Defect formation energy and maximum gap near the Fermi level of point defects in crystals that contain chlorine

Below are the defect formation energy and maximum gap near the Fermi level of 8 point defects in crystals that contain chlorine. They were calculated with the unnamed plane-wave code, using rVV10.

```json
[
  {"crystal": "PaCl5", "crystal structure": "C2/c", "defect": "Cl vacancy (site 1 of 3), cell of 35 atoms", "defect formation energy (eV)": 0.06, "max. gap near the Fermi level (eV)": 2.246},
  {"crystal": "BiCl", "crystal structure": "C2/m", "defect": "Bi vacancy (3-fold site), cell of 23 atoms", "defect formation energy (eV)": -0.23, "max. gap near the Fermi level (eV)": 0.340},
  {"crystal": "ZrI2Cl2", "crystal structure": "P2/c", "defect": "I vacancy, cell of 29 atoms", "defect formation energy (eV)": 2.55, "max. gap near the Fermi level (eV)": 1.124},
  {"crystal": "CoCl2", "crystal structure": "C2/m", "defect": "Cl vacancy, cell of 35 atoms", "defect formation energy (eV)": 1.20, "max. gap near the Fermi level (eV)": 0.364},
  {"crystal": "MgCl2", "crystal structure": "CdI2 type", "defect": "Cl vacancy, +1% biaxial strain in the (0001) plane, cell of 26 atoms", "defect formation energy (eV)": 1.56, "max. gap near the Fermi level (eV)": 3.106},
  {"crystal": "Ag2ReCl6", "crystal structure": "R-3", "defect": "Ag vacancy, cell of 35 atoms", "defect formation energy (eV)": 0.48, "max. gap near the Fermi level (eV)": 0.542},
  {"crystal": "MoCl3", "crystal structure": "C2/m", "defect": "Mo vacancy, cell of 31 atoms", "defect formation energy (eV)": -2.39, "max. gap near the Fermi level (eV)": 0.319},
  {"crystal": "CrCl3", "crystal structure": "R-3", "defect": "Cl vacancy, cell of 31 atoms", "defect formation energy (eV)": 1.20, "max. gap near the Fermi level (eV)": 0.826}
]
```

Crystals with a higher defect formation energy mostly had a larger maximum gap near the Fermi level as well. The Cl vacancy in CoCl2 and the Cl vacancy in PaCl5 did not follow this tendency. The Cl vacancy in CoCl2 had the higher defect formation energy of the two (1.20 eV against 0.06 eV), but its maximum gap near the Fermi level of 0.364 eV was smaller than the 2.246 eV of the Cl vacancy in PaCl5. The largest maximum gap near the Fermi level was found for the Cl vacancy in MgCl2, at 3.106 eV. The smallest maximum gap near the Fermi level belonged to the Mo vacancy in MoCl3, at 0.319 eV.